The following table reports calculated band gaps for 10 crystals that contain cadmium, obtained with PW91 in GPAW 26.7.0. Structural relaxation had been carried out separately with PBEsol before the properties were computed. The column for the mean atomic mass contains values derived from the chemical formulae, not from the calculations.

| crystal | mean atomic mass (u) | band gap (eV) |
|---|---|---|
| Y3AlCdS7 (P6_3) | 52.5 | 2.228 |
| ZnCdSeS (I2_12_12_1) | 72.2 | 1.126 |
| Cd4SeS3 (Cm) | 78.1 | 0.939 |
| Cd4TeSeS2 (Pm) | 90.0 | 0.251 |
| Cd2TeSe (R3m) | 107.8 | 0.220 |
| Mg4CdHgAs4 (Pm) | 71.0 | 0.199 |
| MgZnCd2O4 (P3m1) | 47.3 | 0.188 |
| CdAu (Pmma) | 154.7 | 0.000 |
| CdHgTeSe (Pmm2) | 129.9 | 0.000 |
| ZnCd2CuO4 (Amm2) | 52.2 | 0.000 |

The mean atomic mass does not follow the band gap in any clear way across the table. Averaged over the 4 crystals that contain sulfur, the band gap is 1.136 eV, against 0.101 eV for the others.